Below you'll find ionisation energy, surface energy and band gap for 16 films that contain tellurium. These are calculated values. I used the unnamed code with PBEsol.

```
crystal             crystal structure    film  ionisation energy (eV)  surface energy (J/m²)  band gap (eV)
Zn5Te2S3(100)                      C2  13.4 Å                   5.454                    0.7          1.197
MgZn4Te5(11-20)                   R3m   4.3 Å                   5.435                    0.3          2.136
Ag2Te(010)                     P2_1/c   6.6 Å                   4.844                    0.3          0.483
KAgTe(100)                     P4/nmm  14.2 Å                   3.549                    0.3          0.846
Mg2Zn3TeSe4(11-20)                R3m   4.1 Å                   5.827                    0.3          2.463
MgZnHgTe3(100)                   Imm2   8.9 Å                   5.245                    0.3          1.325
CdTe(10-10)                    P3_121  13.1 Å                   4.568                    0.5          0.569
TlAgTe(010)                      Pnma   4.8 Å                   3.998                    0.3          0.406
Ga2GeTe(110)                    I-42d  16.8 Å                   4.563                    0.6          0.505
Zn2CdTe3(100)                   I-4m2   4.4 Å                   5.295                    0.3          2.046
Pb5Te4Se(110)                  I4/mmm   6.4 Å                   4.426                    0.2          0.928
CdPb4Te5(110)                    I4/m  14.2 Å                   4.492                    0.3          0.602
CdPbTe2(11-20)                   R-3m   9.0 Å                   4.754                    0.3          0.522
GeSn4Te5(100)                      I4   4.9 Å                   4.284                    0.3          0.230
Sc6TeO12(11-20)                   R-3   9.2 Å                   5.285                    1.3          3.217
MgZn2Te3(100)                    Imm2   4.4 Å                   5.546                    0.3          2.559
```

- GeSn4Te5(100) has the smallest band gap here, 0.230 eV. At the other end is Sc6TeO12(11-20), with 3.217 eV.
- There is a rough trend. A higher ionisation energy mostly comes with a larger band gap.
- It doesn't hold for every pair. Ag2Te(010) has an ionisation energy of 4.844 eV and KAgTe(100) one of 3.549 eV. Still, the band gap of Ag2Te(010) (0.483 eV) is smaller than that of KAgTe(100) (0.846 eV).
- CdPbTe2(11-20) and Pb5Te4Se(110) are another exception. CdPbTe2(11-20) has the higher ionisation energy, 4.754 eV against 4.426 eV. Still, its band gap is smaller, 0.522 eV against 0.928 eV.
- Group the crystals by whether they contain magnesium. The 4 that do have a mean band gap of 2.121 eV. The others come to 0.963 eV.
- The ionisation energy is almost equal for MgZnHgTe3(100) (5.245 eV) and Sc6TeO12(11-20) (5.285 eV). The band gap is not. It is 1.325 eV for MgZnHgTe3(100) and 3.217 eV for Sc6TeO12(11-20).